The net spin moments per atom shown below were computed for 8 crystals of four elements using PBE+U in VASP. The column for mean atomic mass is derived from the chemical formula rather than from the calculations.

| crystal | structure | mean atomic mass (u) | net moment per atom (μB) |
|---|---|---|---|
| TaFe2Ag3O6 | C2/m | 59.35 | 0.000 |
| MnZnCrO4 | C2/c | 33.76 | 0.000 |
| Lu3VAl5O14 | P321 | 40.64 | 0.043 |
| Ca3Ta2NiO9 | P-3m1 | 45.65 | 0.133 |
| FeAg5Ge2O8 | C2 | 54.28 | 0.313 |
| Rb3V2FeO8 | P-3m1 | 38.72 | 0.357 |
| Sr3MnTlO6 | C2/c | 56.20 | 0.364 |
| Ba2LaMn4O8 | Cmmm | 50.75 | 1.240 |

Within this table, the mean atomic mass and the net spin moment per atom show no clear relation to each other. If we separate the 3 crystals that contain manganese from the rest, their mean net spin moment per atom is 0.535 μB, against 0.169 μB for the others.